This table gives the electron affinity and ionisation energy of 15 films with (11-20) faces. The values are results of calculations with revTPSS in VASP. Each structure had first been relaxed with a different method, PBE.

```
crystal           crystal structure                    film  electron affinity (eV)  ionisation energy (eV)
BaSrF4(11-20)                  R-3m                   4.3 Å                   0.875                   6.893
LaCuO2(11-20)                     –  8 Å, La at the surface                   1.405                   3.609
Li4SeS(11-20)                  R-3m                   6.2 Å                   2.041                   5.296
CaMg2BiN(11-20)                   –  10 Å, N at the surface                   2.505                   2.547
AlN(11-20)                        –  8 Å, Al at the surface                   2.849                   5.647
Mg4CdS5(11-20)                  R3m                   4.1 Å                   3.203                   6.597
Si5Ge(11-20)                   P3m1         7.8 Å, H-capped                   3.566                   4.793
LaInCu2O4(11-20)                  –  8 Å, In at the surface                   3.603                   4.993
InAlSb2(11-20)                  R3m                   4.5 Å                   3.745                   5.043
Al4SbAs2P(11-20)                R3m                   8.2 Å                   4.254                   5.237
SiGeSn3C3(11-20)                R3m                   3.6 Å                   4.319                   4.337
LiCoO2(11-20)                P6_3mc                   7.1 Å                   4.405                   4.450
ZnHg4Se5(11-20)                 R3m                   8.7 Å                   4.654                   5.499
CdMoSnO6(11-20)                P312                   5.3 Å                   4.879                   7.510
InN(11-20)                 wurtzite                   9.0 Å                   4.895                   5.270
```

Of all entries, InN(11-20) has the largest electron affinity (4.895 eV). At the other end stands BaSrF4(11-20), with 0.875 eV. For these crystals, the ionisation energy and the electron affinity appear to be unrelated. The crystals Li4SeS(11-20) and InN(11-20) have almost equal ionisation energy (5.296 eV and 5.270 eV). Yet their electron affinity is clearly different (2.041 eV and 4.895 eV).